Table of formation energy, mean nearest-neighbour distance and density for crystals of space group Cmcm

SevenNet 0.13.0 was used with SevenNet-l3i5 to calculate the formation energy, mean nearest-neighbour distance and density of 16 crystals of space group Cmcm. The table gives the results. The column of mean atomic mass is not output of the calculations. It is taken from the formula.

```
crystal,formation energy (eV/atom),mean atomic mass (u),mean nearest-neighbour distance (Å),density (g/cm³)
Pd2Pt,-0.0388,136,2.7753,14.58
Ru2Re,-0.1232,129,2.6822,15.00
Cu2O,-0.3234,48,1.8743,5.96
CoB,-0.4105,35,1.9738,7.47
SrSi,-0.4682,58,2.8779,3.45
YRe2SiC,-0.4879,100,2.2140,10.56
HfNi,-0.5369,119,2.6322,12.17
Hf3Co2Ge3,-0.6834,109,2.5168,11.14
BaSn,-0.7288,128,3.3432,5.22
Hf3Ni2Si3,-0.8921,92,2.4575,9.99
ZrHf2C3,-0.9533,81,2.3261,10.49
Ta3N5,-1.0951,77,2.0081,9.75
CaIrO3,-1.6721,56,2.0916,7.98
SrBiBrO2,-1.9799,82,2.5242,6.11
ZnSi2O5,-2.1969,25,1.7413,4.23
Hf2ZnO5,-2.9710,63,2.0233,7.64
```

The mean nearest-neighbour distance is largest for BaSn and smallest for ZnSi2O5. The values are 3.3432 Å and 1.7413 Å. Where the mean nearest-neighbour distance is larger, the mean atomic mass is mostly higher too. SrSi is an exception. Its mean nearest-neighbour distance is larger than that of YRe2SiC, 2.8779 Å against 2.2140 Å. Yet its mean atomic mass is lower, 58 u against 100 u.